# Maximum shift of a host atom, outward shift of the neighbours and defect formation energy calculated for point defects in crystals that contain hafnium

The following table contains maximum shift of a host atom, outward shift of the neighbours and defect formation energy for 9 point defects in crystals that contain hafnium. The values were calculated with MACE 0.3.16 at the MACE-MPA-0 level.

| crystal | crystal structure | defect | max. shift of a host atom (Å) | mean outward shift of neighbours (Å) | defect formation energy (eV) |
|---|---|---|---|---|---|
| Hf2TaNbC4 | P2/m | Ta-on-Nb antisite, cell of 32 atoms | 0.017 | -0.02 | -0.33 |
| Hf2Ge | I4/mcm | Ge vacancy, cell of 23 atoms | 0.071 | -0.03 | 1.04 |
| HfTeS | – | Te vacancy, sheet, cell of 35 atoms | 0.292 | 0.28 | 1.60 |
| ZrHfCN | R3m | C vacancy, cell of 27 atoms | 0.092 | 0.09 | 1.95 |
| HfCr2 | P6_3/mmc | Cr vacancy (site 1 of 2), cell of 35 atoms | 0.121 | 0.07 | 2.50 |
| ZrHfNb2O8 | P422 | Nb vacancy, cell of 23 atoms | 0.582 | 0.56 | 2.64 |
| HfTi2N3 | P-3m1 | Hf vacancy, cell of 23 atoms | 0.108 | 0.07 | 3.05 |
| HfTiCN | R3m | N vacancy, cell of 27 atoms | 0.113 | 0.08 | 3.19 |
| HfO2 | P4_2/nmc | Hf vacancy, cell of 23 atoms | 0.348 | 0.34 | 16.27 |

Crystals with a larger maximum shift of a host atom tend to have a larger outward shift of the neighbours as well. Against this trend, the outward shift of the neighbours of the Cr vacancy in HfCr2 (0.07 Å) is smaller than that of the C vacancy in ZrHfCN (0.09 Å), even though the maximum shift of a host atom of the Cr vacancy in HfCr2 (0.121 Å) is larger than that of the C vacancy in ZrHfCN (0.092 Å). Among the crystals listed, the Nb vacancy in ZrHfNb2O8 has the largest outward shift of the neighbours, at 0.56 Å, and the Ge vacancy in Hf2Ge the smallest, at -0.03 Å.

The energies listed are for neutral defects, the atoms being exchanged with the pure elements.